### Calculated band gaps for crystals of space group P-6m2 that contain oxygen

We calculated the band gaps of 6 crystals of space group P-6m2 that contain oxygen with LDA in PySCF, and the table collects the results. The structures used here had first been relaxed with r2SCAN. The mean atomic mass needs no calculation beyond the formula itself. Calculations with LDA tend to give band gaps below experiment. Calculations of this kind do not show whether all of these crystals can be made. Some of them exist only on paper.

| crystal | mean atomic mass (u) | band gap (eV) |
|---|---|---|
| LaLuO3 | 72 | 1.459 |
| Al2AgAuO4 | 53 | 0.458 |
| LaYO3 | 55 | 1.435 |
| Al2CuAgO4 | 36 | 1.071 |
| Cs6CuAgO2 | 100 | 1.215 |
| LaScO3 | 46 | 1.149 |

LaLuO3 has the largest band gap in the table, 1.459 eV, and Al2AgAuO4 the smallest, 0.458 eV. A larger band gap tends to go with a higher mean atomic mass in this table. The tendency does not hold for LaLuO3 and Cs6CuAgO2. Although LaLuO3 has the larger band gap, 1.459 eV compared with 1.215 eV, its mean atomic mass of 72 u is lower than the 100 u of Cs6CuAgO2. Averaged over the 3 crystals that contain lanthanum, the band gap is 1.348 eV. For the remaining crystals the mean is 0.915 eV.